For 11 sheets that contain selenium, we calculated the mean nearest-neighbour distance and energy above the bulk. The calculations used MACE-MPA-0+D3(BJ) and were carried out in MACE.

```
crystal	form	mean nearest-neighbour distance (Å)	energy above the bulk (J/m²)
Bi4Te4SeS	2 layers	3.030	0.4
BiSb3Te4Se2	3 layers	2.987	0.4
BiSbSe3	3 layers	2.864	0.4
ScBiTeSe2	single layer	2.837	0.5
In4Se3S	2 layers	2.616	0.3
Ga3Te2Se	single layer	2.525	0.3
AlIn2Se3	single layer	2.518	0.2
HfPtSe2S2	single layer	2.486	0.6
GaSe	single layer	2.464	0.3
WMo2Se3S3	single layer	2.449	0.5
AgSbP2Se6	2 layers	2.325	0.3
```

Bi4Te4SeS has the largest mean nearest-neighbour distance in the table. The smallest belongs to AgSbP2Se6. Sorting the crystals by energy above the bulk does not sort them by mean nearest-neighbour distance in any recognisable way.